Formation energy and lattice parameter c of crystals of space group I4mm

The table below lists the formation energy and lattice parameter c of 6 crystals of space group I4mm, all calculated with revPBE in GPAW.

```
crystal,formation energy (eV/atom),c (Å)
LaAl3Au,-0.66,11.06
LaAl3Ni,-0.55,10.60
WSiGe,-0.08,8.11
LaAl3Cu,-0.48,10.83
HfWSi,-0.20,9.12
WSiC,0.47,8.66
```

The formation energy and the lattice parameter c run roughly against each other: a higher formation energy usually comes with a smaller lattice parameter c. The trend does not hold for LaAl3Cu and LaAl3Ni. With −0.48 eV/atom, LaAl3Cu has the higher formation energy (against −0.55 eV/atom for LaAl3Ni), but its lattice parameter c is larger: 10.83 Å against 10.60 Å. The largest lattice parameter c in the table belongs to LaAl3Au (11.06 Å), the smallest to WSiGe (8.11 Å).